## Maximum atomic spin moments calculated for crystals of space group I-42m

For 14 crystals of space group I-42m, we calculated the maximum atomic spin moments with PBE, using CP2K 2026.2. The results are collected in the table below. The calculations start from structures that had been relaxed with PBEsol. The mean atomic mass needs no calculation, since it follows from the chemical formula alone. Calculations of this kind do not show whether all of these crystals can be made, and some of them exist only on paper.

\begin{tabular}{lrr}
\hline
crystal & max. spin moment of an atom (μB) & mean atomic mass (u) \\
\hline
MnCu2SnS4 & 4.58 & 53.6 \\
HfTiNb2O8 & 1.02 & 45.0 \\
SrCaRu2O6 & 0.00 & 42.6 \\
LaGa2FeO6 & 4.11 & 43.0 \\
Tl2FeGeTe4 & 3.35 & 131.0 \\
SrRu2PbO6 & 0.00 & 59.3 \\
Li2MnSiO4 & 4.75 & 20.1 \\
MnAg2GeSe4 & 4.62 & 82.4 \\
LaTiAl2O6 & 1.03 & 33.7 \\
MnAu2GeS4 & 4.49 & 81.2 \\
MnAg2GeS4 & 4.61 & 58.9 \\
LaSc2FeO6 & 4.11 & 38.1 \\
MnAg2GeTe4 & 4.47 & 106.7 \\
MnTl2GeTe4 & 4.62 & 130.8 \\
\hline
\end{tabular}

For MnAg2GeS4 4.61 μB, MnAg2GeSe4 4.62 μB, MnAg2GeTe4 4.47 μB, which varies one element down a group of the periodic table, the maximum atomic spin moment rises at some steps and falls at others. Within this table, the mean atomic mass and the maximum atomic spin moment show no clear relation.